**Crystals with the cubic perovskite structure: calculated formation energy, elastic constant C11 and lattice parameter a**

Below, 7 crystals with the cubic perovskite structure are listed together with their formation energy, elastic constant C11 and lattice parameter a, which were obtained from LAK calculations in VASP 6.6.1. The mean atomic mass is included for reference and follows from the formula rather than from the calculations.

| crystal | formation energy (eV/atom) | C11 (GPa) | a (Å) | mean atomic mass (u) |
|---|---|---|---|---|
| KPbCl3 | -1.7277 | 56.67 | 5.695 | 71 |
| KHgCl3 | -1.3107 | 54.14 | 5.329 | 69 |
| SrHfSe3 | -1.5598 | 124.92 | 5.234 | 101 |
| SrHfS3 | -1.9716 | 162.23 | 4.984 | 72 |
| SrHfO3 | -3.7405 | 361.23 | 4.128 | 63 |
| SnPbO3 | -1.7310 | 291.91 | 4.098 | 75 |
| LiSrH3 | -0.6107 | 111.96 | 3.817 | 20 |

Where the formation energy is higher, the elastic constant C11 is mostly lower. One exception is given by SrHfSe3, whose formation energy (-1.5598 eV/atom) is higher than that of KPbCl3 (-1.7277 eV/atom) while its elastic constant C11 (124.92 GPa) is higher than that of KPbCl3 (56.67 GPa).